Electronic permittivity, birefringence and minimum direct gap of 6 crystals of three elements, from PBE calculations in Quantum ESPRESSO 7.5. Geometries come from a relaxation with LDA.

```
crystal,electronic relative permittivity,"birefringence, extraordinary less ordinary index",minimum direct gap (eV)
SrTiO3 (P4mm),6.18,-0.0008,2.28
CaTiO3 (P4mm),5.53,-0.1095,2.86
Na3ClO (Pm-3m),2.88,0.0000,2.34
BaTiO3 (P4mm),6.35,-0.0770,2.14
HfSiO4 (I-4m2),3.79,0.0384,4.25
KNbO3 (P4mm),5.87,-0.1333,2.48
```

BaTiO3 tops the table in electronic permittivity with 6.35, and Na3ClO comes last with 2.88. Minimum direct gap tends to fall as electronic permittivity rises in this table. CaTiO3 and Na3ClO go against this. CaTiO3 has the higher electronic permittivity (5.53 against 2.88) but a larger minimum direct gap (2.86 eV against 2.34 eV). In CaTiO3 5.53, SrTiO3 6.18, BaTiO3 6.35, one element moves down its group and electronic permittivity rises at each step.